# Minimum direct gap and effective electron mass of crystals of space group Fdd2

Each row of the table is one of 7 crystals of space group Fdd2. The columns hold minimum direct gap and effective electron mass. These were obtained from calculations with PBE in CP2K. The structures used here come from a prior relaxation with PBEsol.

| crystal | minimum direct gap (eV) | electron mass (mₑ) |
|---|---|---|
| NaLiH4N2 | 2.26 | 0.45 |
| Nb2Te2O9 | 3.01 | 1.14 |
| Ta2Te2S9 | 0.97 | 1.22 |
| V2Te2O9 | 2.12 | 8.69 |
| Ta2Te2Se9 | 0.54 | 0.81 |
| Ta2Te2O9 | 3.10 | 0.92 |
| ZrP2S6 | 2.06 | 1.62 |

The minimum direct gap ranges from 0.54 eV for Ta2Te2Se9 to 3.10 eV for Ta2Te2O9. No clear tendency links the minimum direct gap to the effective electron mass in these data. The mean minimum direct gap is 2.74 eV for the 3 crystals that contain oxygen and 1.46 eV for all others.